## Bulk modulus, mean nearest-neighbour distance and minimum optical phonon frequency of crystals of space group Pmn2_1: calculated values

The table lists the bulk modulus, mean nearest-neighbour distance and minimum optical phonon frequency of 9 crystals of space group Pmn2_1, calculated with PET-OMat-S in UPET.

```
crystal    bulk modulus (GPa)  mean nearest-neighbour distance (Å)  min. optical phonon at Γ (cm⁻¹)
NiIrSi2                 185.6                                 2.37                               94
TiMnSi2                 148.2                                 2.43                              130
PdIrSiGe                167.5                                 2.45                               85
HfMnSi2                 148.1                                 2.47                              116
VMo2N3                  358.3                                 2.12                              145
TiAl2Ni                 124.4                                 2.60                               99
ScVSi2                  128.8                                 2.50                              157
ZrVSi2                  151.2                                 2.51                              161
Y2Ru2SiGe               121.0                                 2.63                              105
```

Crystals with a larger mean nearest-neighbour distance mostly have a lower bulk modulus. ZrVSi2 departs from the tendency relative to HfMnSi2: a larger mean nearest-neighbour distance (2.51 Å against 2.47 Å) with a higher bulk modulus (151.2 GPa against 148.1 GPa). Of all entries, Y2Ru2SiGe has the largest mean nearest-neighbour distance (2.63 Å). The smallest belongs to VMo2N3 (2.12 Å).